Table of volume per atom, effective hole mass and density for crystals of space group Cm

Below are 14 crystals of space group Cm. For each one, GPAW 26.7.0 calculations at the PBEsol level give the volume per atom, effective hole mass and density shown.

```json
[
  {"crystal": "SiGeSnN4", "volume per atom (Å³)": 10.464, "hole mass (mₑ)": 0.65, "density (g/cm³)": 6.2},
  {"crystal": "AlGaSe3", "volume per atom (Å³)": 22.125, "hole mass (mₑ)": 0.72, "density (g/cm³)": 5.0},
  {"crystal": "Al2Ga3Sb4As", "volume per atom (Å³)": 27.569, "hole mass (mₑ)": 0.09, "density (g/cm³)": 5.0},
  {"crystal": "Si3Ge", "volume per atom (Å³)": 20.767, "hole mass (mₑ)": 0.17, "density (g/cm³)": 3.1},
  {"crystal": "Al3InO6", "volume per atom (Å³)": 10.646, "hole mass (mₑ)": 2.81, "density (g/cm³)": 4.6},
  {"crystal": "NaLiY2S4", "volume per atom (Å³)": 20.740, "hole mass (mₑ)": 0.49, "density (g/cm³)": 3.4},
  {"crystal": "MgZn3Se4", "volume per atom (Å³)": 23.306, "hole mass (mₑ)": 0.32, "density (g/cm³)": 4.8},
  {"crystal": "Al2B3As5", "volume per atom (Å³)": 16.986, "hole mass (mₑ)": 0.25, "density (g/cm³)": 4.5},
  {"crystal": "Zn3CdTe4", "volume per atom (Å³)": 29.213, "hole mass (mₑ)": 0.18, "density (g/cm³)": 5.8},
  {"crystal": "ZnCd4Se3S2", "volume per atom (Å³)": 25.352, "hole mass (mₑ)": 0.20, "density (g/cm³)": 5.3},
  {"crystal": "ScGe2BiTe4Se", "volume per atom (Å³)": 28.796, "hole mass (mₑ)": 0.22, "density (g/cm³)": 6.3},
  {"crystal": "Ba2AlGaSi2H2", "volume per atom (Å³)": 20.290, "hole mass (mₑ)": 0.64, "density (g/cm³)": 4.4},
  {"crystal": "K2Ge2I3Br3", "volume per atom (Å³)": 37.492, "hole mass (mₑ)": 0.07, "density (g/cm³)": 3.7},
  {"crystal": "Zn3Cd3Te2Se3S", "volume per atom (Å³)": 26.247, "hole mass (mₑ)": 0.20, "density (g/cm³)": 5.6}
]
```

- Of all entries, K2Ge2I3Br3 shows the largest volume per atom (37.492 Å³) and SiGeSnN4 the smallest (10.464 Å³).
- In general, a larger volume per atom goes with a smaller effective hole mass in this table.
- The tendency breaks for AlGaSe3 and Al2B3As5. With 22.125 Å³ against 16.986 Å³, the volume per atom of AlGaSe3 is larger, yet its effective hole mass (0.72 mₑ) is larger than that of Al2B3As5 (0.25 mₑ).
- The 3 crystals that contain silicon have a mean volume per atom of 17.174 Å³. The others average 24.407 Å³.
- SiGeSnN4 and Al3InO6 have nearly the same volume per atom (10.464 Å³ and 10.646 Å³) but clearly different effective hole masses: 0.65 mₑ and 2.81 mₑ.